Table of mean nearest-neighbour distance and formation energy for crystals of space group P4/nmm

This table gives the mean nearest-neighbour distance and formation energy for 8 crystals of space group P4/nmm. The values come from calculations with PBE, done in Quantum ESPRESSO 7.5.

| crystal | mean nearest-neighbour distance (Å) | formation energy (eV/atom) |
|---|---|---|
| ScHgC2 | 1.84 | 0.2915 |
| ScAgC2 | 1.81 | 0.1595 |
| MnAgAs | 2.56 | 0.0596 |
| MnAuAs | 2.60 | 0.0565 |
| MnCuAs | 2.47 | −0.0698 |
| Pt2Bi | 2.83 | −0.1001 |
| MgCuAs | 2.61 | −0.3486 |
| SrIBr | 3.34 | −2.0057 |

At the top of the range in mean nearest-neighbour distance stands SrIBr, with 3.34 Å. At the bottom stands ScAgC2, with 1.81 Å. As a tendency, the mean nearest-neighbour distance is smaller in crystals whose formation energy is higher. This does not hold for every pair. ScHgC2 and ScAgC2 go against this tendency. The formation energy of ScHgC2 is higher, 0.2915 eV/atom against 0.1595 eV/atom. Yet its mean nearest-neighbour distance is larger, 1.84 Å against 1.81 Å. Consider MnCuAs 2.47 Å, MnAgAs 2.56 Å, MnAuAs 2.60 Å. Only one element changes, going down its group. The mean nearest-neighbour distance grows each time.